## Calculated lattice parameter b and lattice parameter c of crystals of space group Aem2 that contain sulfur

The table below lists the lattice parameter b and lattice parameter c of 12 crystals of space group Aem2 that contain sulfur, as calculated with PET-OMat-S in UPET.

```
crystal       b (Å)  c (Å)
MgCdHg2Te3S   9.092  12.83
GaAuTeS       8.354  12.01
GaAgTeS       8.460  11.78
Zn4TeSe2S     8.176  11.54
GaCuTeS       8.056  11.52
LiGaTeS       8.401  11.35
In2CdS4       8.185  11.28
ZnIn2S4       7.895  11.23
TiZnCu2Se2S2  7.910  10.96
Cu2ZnSnS4     7.748  10.96
CdCu2SiS4     7.779  10.81
LiGa2CuS4     7.631  10.76
```

At 9.092 Å, the lattice parameter b of MgCdHg2Te3S is the largest in this set. That of LiGa2CuS4, at 7.631 Å, is the smallest. The data indicate that lattice parameter b and lattice parameter c tend to increase together. A larger lattice parameter b is mostly accompanied by a larger lattice parameter c. The tendency is not followed by LiGaTeS and Zn4TeSe2S. Here LiGaTeS has the larger lattice parameter b, 8.401 Å compared with 8.176 Å, while its lattice parameter c of 11.35 Å is smaller than the value of 11.54 Å for Zn4TeSe2S. Substituting one element by its heavier group neighbours does not change the lattice parameter b monotonically (GaCuTeS 8.056 Å, GaAgTeS 8.460 Å, GaAuTeS 8.354 Å). Averaged over the 6 crystals that contain tellurium, the lattice parameter b is 8.423 Å. For the others, the average is 7.858 Å.